# Results table: density, maximum zone-centre phonon frequency without LO shift and mean nearest-neighbour distance of crystals that contain bromine

The table below lists the density, maximum zone-centre phonon frequency without LO shift and mean nearest-neighbour distance of 6 crystals that contain bromine, calculated with CHGNet 0.3.0 in the chgnet package. No calculation is behind the mean atomic mass. It is fixed by the formula.

```json
[
  {"crystal": "K3BrCl2", "structure": "P-3m1", "mean atomic mass (u)": 44.7, "density (g/cm³)": 2.522, "max. phonon at Γ, no LO shift (cm⁻¹)": 108.3, "mean nearest-neighbour distance (Å)": 3.3286},
  {"crystal": "LiBr", "structure": "wurtzite", "mean atomic mass (u)": 43.4, "density (g/cm³)": 2.806, "max. phonon at Γ, no LO shift (cm⁻¹)": 272.8, "mean nearest-neighbour distance (Å)": 2.5575},
  {"crystal": "CsGeBr3", "structure": "cubic perovskite", "mean atomic mass (u)": 89.1, "density (g/cm³)": 4.210, "max. phonon at Γ, no LO shift (cm⁻¹)": 68.5, "mean nearest-neighbour distance (Å)": 3.0320},
  {"crystal": "NaYAsBr", "structure": "P4/mmm", "mean atomic mass (u)": 66.7, "density (g/cm³)": 4.357, "max. phonon at Γ, no LO shift (cm⁻¹)": 132.7, "mean nearest-neighbour distance (Å)": 2.9027},
  {"crystal": "CsPbBr3", "structure": "cubic perovskite", "mean atomic mass (u)": 116.0, "density (g/cm³)": 4.397, "max. phonon at Γ, no LO shift (cm⁻¹)": 97.2, "mean nearest-neighbour distance (Å)": 3.2633},
  {"crystal": "Ba2Fe2Se2Br2O", "structure": "I4/mmm", "mean atomic mass (u)": 80.0, "density (g/cm³)": 5.516, "max. phonon at Γ, no LO shift (cm⁻¹)": 238.8, "mean nearest-neighbour distance (Å)": 2.7454}
]
```

Density ranges from 2.522 g/cm³ for K3BrCl2 up to 5.516 g/cm³ for Ba2Fe2Se2Br2O. By and large, density increases along with mean atomic mass across these crystals.

Compare K3BrCl2 with LiBr. The mean atomic mass of K3BrCl2 is higher (44.7 u against 43.4 u), yet its density (2.522 g/cm³) is lower than that of LiBr (2.806 g/cm³). Although the atoms of K3BrCl2 are heavier than those of LiBr, its volume per atom of 29.42 Å³, against 25.70 Å³, makes it the less dense of the two.